**Results for films with (11-20) faces that contain nitrogen, band gap, electron affinity and ionisation energy**

Here are calculated values for 8 films with (11-20) faces that contain nitrogen, covering band gap, electron affinity and ionisation energy, obtained with LDA using SIESTA 5.4.2. The crystal structures were relaxed beforehand with PBEsol.

```
crystal           crystal structure   film  band gap (eV)  electron affinity (eV)  ionisation energy (eV)
InAlN2(11-20)                   R3m  6.6 Å            1.1                   4.434                     5.5
InN(11-20)                 wurtzite  3.5 Å            1.3                   4.512                     5.8
Y2ScInN4(11-20)                 R3m  8.4 Å            0.6                   2.653                     3.3
Al2InAsN2(11-20)               P3m1  3.5 Å            1.8                   3.881                     5.7
AlBAsN(11-20)                   R3m  8.1 Å            0.6                   4.380                     5.0
ScGaN2(11-20)                   R3m  8.3 Å            1.6                   2.741                     4.3
AlB3N4(11-20)                  P3m1  5.4 Å            2.4                   3.409                     5.8
Sc2AlInN4(11-20)               R-3m  7.9 Å            0.7                   3.317                     4.0
```

There is a general tendency for the electron affinity to be larger where the ionisation energy is higher, with some exceptions. The trend breaks for AlB3N4(11-20) relative to InAlN2(11-20), where a higher ionisation energy (5.8 eV rather than 5.5 eV) comes with an electron affinity that is smaller, namely 3.409 eV rather than 4.434 eV. The 3 crystals that contain scandium have a mean electron affinity of 2.904 eV, against 4.123 eV for the rest.